**Calculated values of mean nearest-neighbour distance and density: crystals that contain silicon**

The table lists the mean nearest-neighbour distance and density of 9 crystals that contain silicon, calculated with PET-MAD-S 1.6 in UPET. Unlike the other columns, the mean atomic mass is fixed by the formula and was not calculated.

| crystal | structure | mean atomic mass (u) | mean nearest-neighbour distance (Å) | density (g/cm³) |
|---|---|---|---|---|
| Si4GeC3 | Cm | 27.63 | 1.9502 | 3.7 |
| Co2NiSi6 | P-3m1 | 38.34 | 2.2788 | 5.1 |
| Si5Ge | Pmma | 35.51 | 2.3605 | 2.9 |
| Si2Sn | P-3m1 | 58.29 | 2.4208 | 3.9 |
| Pd8Si7Ge | Pm | 70.04 | 2.4478 | 7.8 |
| Hf3SiSe8 | C2/m | 99.61 | 2.5455 | 6.9 |
| SiSn | P3m1 | 73.40 | 2.5669 | 4.5 |
| MoSiGe | Cmcm | 65.55 | 2.6103 | 7.7 |
| HfSiGe | Fdd2 | 93.07 | 2.6730 | 9.2 |

Crystals with a higher mean atomic mass generally have a larger mean nearest-neighbour distance as well, though not without exception. Hf3SiSe8 and MoSiGe run against this trend. The mean atomic mass of Hf3SiSe8 is higher (99.61 u versus 65.55 u), while its mean nearest-neighbour distance is smaller (2.5455 Å versus 2.6103 Å). HfSiGe has the largest mean nearest-neighbour distance in the table, at 2.6730 Å, while Si4GeC3 has the smallest, at 1.9502 Å.